We calculated the densities of 10 crystals that contain cobalt. The method was MACE-MPA-0, and the runs were done in MACE. Keep in mind that the mean atomic mass is not computed. It is fixed by the formula.

| crystal | density (g/cm³) | mean atomic mass (u) |
|---|---|---|
| CoNiRh4S8 (F-43m) | 5.7 | 56.12 |
| Al2CoRu (P2_1) | 6.8 | 53.49 |
| Al2FeCo4Mo (R-3m) | 7.6 | 55.19 |
| Zr4Co7Ge6 (Im-3m) | 8.1 | 71.37 |
| FeCo5 (Cm) | 8.7 | 58.42 |
| Co4Ni5Pd (P4/m) | 9.1 | 63.56 |
| Co2Ni2Rh (Immm) | 9.5 | 67.63 |
| HfTa2NbGa2Co6 (P3m1) | 11.6 | 93.86 |
| MnCo2Ni2CuPt2 (P4/mmm) | 12.1 | 92.99 |
| Co2PdPt (P2_1/m) | 12.9 | 104.84 |

Co2PdPt has the highest density here, 12.9 g/cm³. CoNiRh4S8 has the lowest, 5.7 g/cm³. Now compare the mean atomic mass with the density. Crystals whose mean atomic mass is higher mostly have a higher density too. This is a tendency, not a strict rule. Not every pair follows this. For Zr4Co7Ge6, the mean atomic mass is 71.37 u, above the 63.56 u of Co4Ni5Pd. But the density of Zr4Co7Ge6 is 8.1 g/cm³, which is lower than the 9.1 g/cm³ of Co4Ni5Pd. Here Zr4Co7Ge6 loses to Co4Ni5Pd in density. Its atoms are heavier, so that cannot be it. Its atoms take more room, at 14.60 Å³ each against 11.59 Å³. Since density is mean atomic mass over volume per atom, that settles it.